# Results for crystals that contain nitrogen: volume per atom and density

In the table, calculated values of the volume per atom and density are given for 9 crystals that contain nitrogen. The calculations were performed with Quantum ESPRESSO at the LDA level. The mean atomic mass was determined from the formula of each crystal, not from the calculations.

| crystal | volume per atom (Å³) | mean atomic mass (u) | density (g/cm³) |
|---|---|---|---|
| AlB3N4 (P-43m) | 6.83 | 14.4 | 3.5 |
| TaNbN2 (P2/m) | 10.32 | 75.5 | 12.1 |
| Al2B2PN3 (Pmm2) | 9.30 | 18.6 | 3.3 |
| ZnGeN2 (R3m) | 11.20 | 41.5 | 6.2 |
| Si3N4 (I-43d) | 9.43 | 20.0 | 3.5 |
| YN (rock salt) | 14.00 | 51.5 | 6.1 |
| Nb4Al2CN (P-3m1) | 13.81 | 56.5 | 6.8 |
| HfTiN2 (P-6m2) | 10.15 | 63.6 | 10.4 |
| Sc2AlIn3N6 (P31m) | 13.70 | 45.4 | 5.5 |

Where the mean atomic mass is higher, the density is mostly higher too. A departure from this tendency is seen for Al2B2PN3 and AlB3N4. Although the mean atomic mass of Al2B2PN3 (18.6 u) is higher than that of AlB3N4 (14.4 u), its density is lower, at 3.3 g/cm³ against 3.5 g/cm³. Heavier atoms and a lower density are both found for Al2B2PN3 relative to AlB3N4. The explanation lies in the room the atoms take up: a volume per atom of 9.30 Å³ is obtained for Al2B2PN3, compared with 6.83 Å³ for AlB3N4. With density given by mean atomic mass over volume per atom, the volume difference determines the order.

Slightly too small volumes, and hence slightly too high densities, are usually obtained with LDA.